The numbers below are calculated, not measured: ionisation energy and band gap for 9 films with (11-20) faces, obtained with PBEsol+D3(BJ) in SIESTA.

```
crystal,crystal structure,film,ionisation energy (eV),band gap (eV)
In2S3(11-20),R-3c,6.6 Å,6.01,0.78
Sr2IN(11-20),R-3m,7.9 Å,2.47,1.30
AlInP2(11-20),R3m,8.1 Å,5.44,1.33
Cd2HgS3(11-20),P3m1,6.2 Å,5.56,1.64
MgHgS2(11-20),R3m,8.1 Å,6.16,1.90
CdS(11-20),wurtzite,6.2 Å,6.00,2.26
MgZnO2(11-20),P3m1,4.9 Å,5.53,2.36
LaAgF4(11-20),R-3m,8.3 Å,5.05,2.62
RbLaF4(11-20),R-3m,6.2 Å,6.67,5.98
```

Ionisation energy and band gap don't seem to be connected in any obvious way here.